Table of densities for crystals that contain titanium

Calculations with RPBE in Quantum ESPRESSO 7.5 gave the densities of 20 crystals that contain titanium, which the table reports. The mean atomic mass follows from the chemical formula and is not a result of the calculations.

| crystal | mean atomic mass (u) | density (g/cm³) |
|---|---|---|
| HfTiN2 (P4/mmm) | 64 | 9.629 |
| HfTiPb2O6 (P4/mmm) | 74 | 8.856 |
| TiSnPb2O6 (P4/mmm) | 68 | 8.277 |
| HfTi2CN2 (P3m1) | 52 | 8.093 |
| PbTiO3 (cubic perovskite) | 61 | 7.879 |
| TiVMnRu (P4mm) | 64 | 7.810 |
| ZrTiPb2O6 (P4/mmm) | 65 | 7.743 |
| TiVMnFe (P4mm) | 52 | 6.878 |
| ZrTiN2 (P-6m2) | 42 | 6.284 |
| TiAl5CoW (P4/mmm) | 53 | 5.905 |
| TiTaAl5Co (P4/mmm) | 53 | 5.674 |
| TiN (rock salt) | 31 | 5.277 |
| Ti4CN3 (Pm-3m) | 31 | 5.167 |
| HfTi3O8 (C222) | 38 | 4.946 |
| SrTiO3 (cubic perovskite) | 37 | 4.869 |
| TiC (rock salt) | 30 | 4.818 |
| TiAl5CoMo (P4/mmm) | 42 | 4.690 |
| TiNbAl5Co (P4/mmm) | 42 | 4.485 |
| TiSiN (I-4m2) | 30 | 4.291 |
| ZrTiO4 (I-4m2) | 34 | 4.209 |

Across the table, the mean atomic mass mostly increases with the density. TiN and TiNbAl5Co depart from this tendency. The density of TiN is higher (5.277 g/cm³ against 4.485 g/cm³), but its mean atomic mass is lower (31 u against 42 u). The comparison of TiNbAl5Co and TiN is decided by volume per atom. The atoms of TiNbAl5Co take up 15.5 Å³ each, those of TiN 9.7 Å³. Dividing the mean atomic mass by these volumes gives TiNbAl5Co the lower density, although its atoms are heavier. Ti4CN3 and TiAl5CoMo form another exception. Of the two, Ti4CN3 has the higher density, 5.167 g/cm³ against 4.690 g/cm³, but its mean atomic mass of 31 u is lower than the 42 u of TiAl5CoMo. Although the atoms of TiAl5CoMo are heavier than those of Ti4CN3, TiAl5CoMo is the less dense crystal. The reason is the volume per atom, 14.9 Å³ for TiAl5CoMo and 9.9 Å³ for Ti4CN3. Density is mean atomic mass divided by this volume. Of all entries, HfTiN2 has the highest density (9.629 g/cm³) and ZrTiO4 the lowest density (4.209 g/cm³). The 4 crystals that contain lead have a mean density of 8.189 g/cm³, the others a mean of 5.814 g/cm³.